### Calculated effective hole mass, effective electron mass and band gap of crystals that contain nitrogen

We calculated the effective hole mass, effective electron mass and band gap of 8 crystals that contain nitrogen with optB88-vdW, using SIESTA 5.4.2, and the results are given below. All structures had first been relaxed with PBE. The mean atomic mass was not a calculated result but followed from the formula.

```
crystal,hole mass (mₑ),mean atomic mass (u),electron mass (mₑ),band gap (eV)
Al5GaN6 (P31m),0.62,24.06,0.301,3.8
ScGa2BN4 (Pm),0.46,31.41,0.268,2.3
Sc4In3N7 (C2/m),0.47,44.45,0.898,1.4
Ga2InBN4 (Pm),0.40,40.14,0.181,1.3
Sc4InN5 (C2/m),0.51,36.47,0.422,0.8
Ga4InN5 (R3m),0.38,46.37,0.102,0.6
Ga2BAsN4 (Pm),0.88,35.15,0.419,0.5
ScIn5N6 (Pmm2),0.18,58.59,0.094,0.3
```

- Of all entries, the band gap was largest for Al5GaN6 (3.8 eV) and smallest for ScIn5N6 (0.3 eV).
- Where the band gap was larger, the mean atomic mass was usually lower.
- A counterexample was Sc4In3N7 compared with Ga2BAsN4. Its band gap of 1.4 eV exceeded the 0.5 eV of Ga2BAsN4, but its mean atomic mass of 44.45 u was higher than the 35.15 u of Ga2BAsN4.
- Taken as a group, the 5 crystals that contain indium averaged 0.9 eV in band gap, the remaining ones 2.2 eV.